# Summary of densities of states near the Fermi level for crystals that contain aluminium

The table below lists the densities of states near the Fermi level of 12 crystals that contain aluminium, as calculated with PW91 in VASP. The calculations were performed on structures that had been relaxed beforehand with PBE. The mean atomic mass is included for reference. It is determined by the formula, not by the calculations.

\begin{tabular}{lrrr}
\hline
crystal & structure & mean atomic mass (u) & DOS within 0.2 eV of the Fermi level (states/eV per atom) \\
\hline
Sc2Al & P6\_3/mmc & 38.96 & 1.260 \\
Al2Tl2CoAu & R-3m & 119.77 & 0.564 \\
Al2In2CoAu & R-3m & 89.92 & 0.517 \\
Al2Ga2CoAu & R-3m & 74.89 & 0.513 \\
Al4CuRu & I422 & 45.42 & 0.512 \\
Zn2AlNi3 & P4/mmm & 55.64 & 0.482 \\
Ti2AlN & P6\_3/mmc & 34.18 & 0.480 \\
TiAl2 & Cmmm & 33.94 & 0.449 \\
Al2Pt & antifluorite & 83.01 & 0.398 \\
Hf4Al2CN & P-3m1 & 99.24 & 0.361 \\
BaSrAl7Ge & P4mm & 48.65 & 0.343 \\
Ba2NbAlSe6 & P4/mmm & 86.84 & 0.315 \\
\hline
\end{tabular}

The density of states near the Fermi level ranges from 0.315 states/eV per atom for Ba2NbAlSe6 to 1.260 states/eV per atom for Sc2Al. The density of states near the Fermi level and the mean atomic mass of these crystals do not appear to be related in any clear way. Al2In2CoAu and Al4CuRu have almost equal densities of states near the Fermi level, 0.517 states/eV per atom and 0.512 states/eV per atom. Their mean atomic masses, however, are clearly different: 89.92 u and 45.42 u.